This table collects the calculated density, transverse speed of sound, volume per atom and bulk modulus of 8 crystals that contain gallium. All values come from PET-MAD-S 1.6 calculations carried out in UPET 0.3.1.

| crystal | density (g/cm³) | transverse speed of sound (km/s) | volume per atom (Å³) | bulk modulus (GPa) |
|---|---|---|---|---|
| Sc6GaInN8 (Fmm2) | 4.4 | 4.0 | 13.219 | 157.7 |
| Al2GaInSb4 (Cm) | 4.9 | 2.3 | 30.666 | 47.5 |
| Ga5SbAs4 (Cm) | 5.3 | 2.7 | 23.946 | 59.8 |
| GaIn2Sb3 (I-4m2) | 5.6 | 2.1 | 32.932 | 43.9 |
| GaInAu2S6 (P1) | 5.6 | 1.8 | 22.905 | 26.6 |
| GaInCu2Se4 (I-42m) | 5.6 | 2.1 | 23.159 | 61.7 |
| AlGa2InBi2As2 (Pm) | 6.1 | 2.1 | 28.667 | 49.8 |
| Ga2InAu3C3 (P-62m) | 10.1 | 1.8 | 16.052 | 120.5 |

Where the density is higher, the transverse speed of sound is generally lower. AlGa2InBi2As2 is an exception: its density is higher than that of GaInAu2S6 (6.1 g/cm³ against 5.6 g/cm³), yet its transverse speed of sound is higher (2.1 km/s against 1.8 km/s). The calculations do not indicate whether all the crystals can be prepared, and some have so far existed only on paper.